## Mean nearest-neighbour distance, Debye temperature and elastic constant C44 of crystals of space group P-42m

The table below lists the mean nearest-neighbour distance, Debye temperature and elastic constant C44 of 6 crystals of space group P-42m, as calculated with MACE-MPA-0+D3(BJ) in MACE.

```
crystal,mean nearest-neighbour distance (Å),elastic Debye temperature (K),C44 (GPa)
In4SbAsP2,2.620,222.9,31
Ga4SbAsP2,2.422,327.4,51
Al4SbAsP2,2.417,392.7,51
ScAlIn2N4,1.998,422.6,70
ScAlGa2N4,1.939,594.3,119
ScAlB2N4,1.728,802.7,84
```

The order of the crystals by mean nearest-neighbour distance is the precise reverse of their order by Debye temperature. The mean nearest-neighbour distance grows steadily through the series Al4SbAsP2 2.417 Å, Ga4SbAsP2 2.422 Å, In4SbAsP2 2.620 Å, where one element is replaced by the next one down its group.